Below are 8 crystals of space group P3m1 with their elastic constant C44, bulk modulus and Poisson's ratio, each calculated with SevenNet-0 using SevenNet. The calculations say nothing about whether all of these crystals can be made. Some have been described only on paper.

\begin{tabular}{lrrr}
\hline
crystal & C44 (GPa) & bulk modulus (GPa) & Poisson's ratio \\
\hline
TiWN & 96.67 & 284 & 0.3358 \\
TiNbCN & 73.52 & 258 & 0.3044 \\
FeCo4Ni & 55.07 & 131 & 0.2964 \\
ZnInNiAs & 10.65 & 82 & 0.4240 \\
Zn4TeSe2S & 17.32 & 55 & 0.3426 \\
AlCuTe2 & 13.84 & 48 & 0.3545 \\
ZnCd3Te2Se2 & 10.23 & 39 & 0.3696 \\
NaAlTe2 & 2.07 & 18 & 0.3856 \\
\hline
\end{tabular}

The elastic constant C44 is highest for TiWN (96.67 GPa) and lowest for NaAlTe2 (2.07 GPa). Crystals with a higher elastic constant C44 mostly have a higher bulk modulus. Zn4TeSe2S runs against this: its elastic constant C44 is higher than that of ZnInNiAs (17.32 GPa against 10.65 GPa), but its bulk modulus is lower (55 GPa against 82 GPa). Mean elastic constant C44: 10.87 GPa for the 4 crystals that contain tellurium, 58.98 GPa for the rest.